Point defects in crystals that contain zinc compared by maximum gap near the Fermi level, change in volume per atom and distance to the site's neighbours

This table collects 10 point defects in crystals that contain zinc together with their maximum gap near the Fermi level, change in volume per atom and distance to the site's neighbours. The values come from calculations with r2SCAN+D3(BJ), run in the unnamed code.

\begin{tabular}{lrrrrr}
\hline
crystal & crystal structure & defect & max. gap near the Fermi level (eV) & change in volume (\%) & mean distance to neighbours (Å) \\
\hline
Zn2TeSe & P2 & P-doped, cell of 24 atoms & 1.00 & -1.251 & 2.33 \\
ZnSnP2 & P-4m2 & Si-doped, cell of 32 atoms & 0.61 & 0.314 & 2.45 \\
CaZnC2O6 & R-3 & B-doped, cell of 40 atoms & 4.61 & 0.322 & 1.36 \\
ZnCu2SiSe4 & Pmn2\_1 & Ga-doped, cell of 32 atoms & 1.03 & 0.687 & 2.39 \\
BaZn2O3 & Immm & 5.56\% In & 1.94 & 1.773 & 2.13 \\
ZnAl2O4 & spinel & 12.5\% Se & 2.73 & 1.965 & 2.14 \\
Cu2ZnSnSe4 & I-4 & Al-doped, cell of 32 atoms & 0.41 & 2.223 & 2.42 \\
ZnWO4 & P2/c & Cd-doped, cell of 24 atoms & 3.35 & 3.679 & 2.23 \\
ZnSiP2 & I-42d & 25\% Sn & 1.53 & 4.680 & 2.47 \\
ZnS & wurtzite & 25\% Te & 0.80 & 10.693 & 2.55 \\
\hline
\end{tabular}

Of all the crystals in the table, B-doped CaZnC2O6 has the largest maximum gap near the Fermi level, 4.61 eV, and Al-doped Cu2ZnSnSe4 has the smallest, 0.41 eV. Crystals with a larger maximum gap near the Fermi level mostly have a smaller distance to the site's neighbours. Here is one case that does not fit: the maximum gap near the Fermi level is 3.35 eV for Cd-doped ZnWO4 and 1.94 eV for BaZn2O3 with 5.56% In, while the distance to the site's neighbours is 2.23 Å for Cd-doped ZnWO4 and 2.13 Å for BaZn2O3 with 5.56% In, so Cd-doped ZnWO4 has the larger distance to the site's neighbours of the two. Likewise, ZnSiP2 with 25% Sn has a larger maximum gap near the Fermi level than P-doped Zn2TeSe (1.53 eV and 1.00 eV), and still its distance to the site's neighbours (2.47 Å) is larger than that of P-doped Zn2TeSe (2.33 Å).